The table below lists 13 point defects in crystals that contain carbon with their defect formation energy, outward shift of the neighbours and maximum shift of a host atom. All of these values come from r2SCAN calculations run in the unnamed code.

| crystal | crystal structure | defect | defect formation energy (eV) | mean outward shift of neighbours (Å) | max. shift of a host atom (Å) |
|---|---|---|---|---|---|
| SiC4 | R-3m | C vacancy (site 4 of 4), cell of 69 atoms | 4.0 | 0.3 | 0.294 |
| Si4SnC5 | I-4m2 | Si-on-C antisite (site 3 of 3), cell of 50 atoms | 3.3 | 0.3 | 0.271 |
| BC2N | P222_1 | C vacancy (next to 2 C and 2 N), −0.8% biaxial strain in the (010) plane, cell of 63 atoms | 4.9 | 0.2 | 0.166 |
| C | diamond | C vacancy, cell of 53 atoms | 6.4 | 0.1 | 0.123 |
| Hf3Ti3C2N4 | Cm | C vacancy (next to 4 Hf and 2 Ti), cell of 35 atoms | 2.0 | 0.1 | 0.145 |
| Zr3Ta2C5 | R-3m | Zr vacancy (site 2 of 2), cell of 29 atoms | 6.4 | 0.1 | 0.082 |
| HfTi5W2C8 | C2/m | W vacancy, cell of 31 atoms | 4.1 | 0.0 | 0.076 |
| ZrHf3C4 | Pmmm | Hf-on-Zr antisite, cell of 32 atoms | -0.2 | 0.0 | 0.013 |
| HfTi3CN3 | R3m | Ti-on-Hf antisite, cell of 32 atoms | -0.1 | 0.0 | 0.044 |
| TiSiC2 | Cm | C vacancy (site 6 of 10), cell of 39 atoms | 2.2 | -0.1 | 0.122 |
| GePb3C2 | P3m1 | Pb vacancy (next to 1 C), cell of 23 atoms | -0.1 | -0.1 | 0.778 |
| NbSiC2 | P6_3mc | Si-on-Nb antisite, cell of 32 atoms | -0.1 | -0.2 | 0.201 |
| Si4GeSnC4 | I-4 | Si-on-Sn antisite, cell of 40 atoms | -1.0 | -0.2 | 0.220 |

In general, a larger outward shift of the neighbours comes with a higher defect formation energy in this table, with some exceptions. The C vacancy in SiC4 and the C vacancy in C go against the trend. The C vacancy in SiC4 has the larger outward shift of the neighbours of the two (0.3 Å versus 0.1 Å), but its defect formation energy of 4.0 eV is lower than the 6.4 eV we get for the C vacancy in C.